### Band gap, ionisation energy and electron affinity: values for films that contain carbon

The following entries cover 7 films that contain carbon. Their band gap, ionisation energy and electron affinity are calculated values, obtained with HSE06 in VASP. The geometries were taken from an earlier relaxation with r2SCAN.

| crystal | crystal structure | film | band gap (eV) | ionisation energy (eV) | electron affinity (eV) |
|---|---|---|---|---|---|
| YCN(010) | C2/m | 7.4 Å | 1.04 | 3.3 | 2.2 |
| Mg2C(110) | antifluorite | 7.7 Å | 0.91 | 4.2 | 3.3 |
| TiSiC2(11-20) | P3m1 | 9.7 Å | 1.73 | 4.6 | 2.9 |
| SiC(10-10) | wurtzite | 13.3 Å, H-capped | 3.57 | 5.5 | 2.0 |
| CdCN2(10-10) | R-3m | 6.1 Å | 1.62 | 5.9 | 4.3 |
| RbSrCO3F(11-20) | P-6m2 | 7.9 Å | 4.97 | 6.5 | 1.5 |
| CaC2(001) | I4/mmm | 9.5 Å | 3.15 | 7.0 | 3.9 |

At one end of the range stands RbSrCO3F(11-20), with a band gap of 4.97 eV. At the other stands Mg2C(110), with 0.91 eV. A higher ionisation energy generally goes with a larger band gap in this table, with some exceptions. The tendency does not hold for Mg2C(110) and YCN(010). With an ionisation energy of 4.2 eV, Mg2C(110) exceeds YCN(010) (3.3 eV), while its band gap of 0.91 eV is smaller than the 1.04 eV of YCN(010).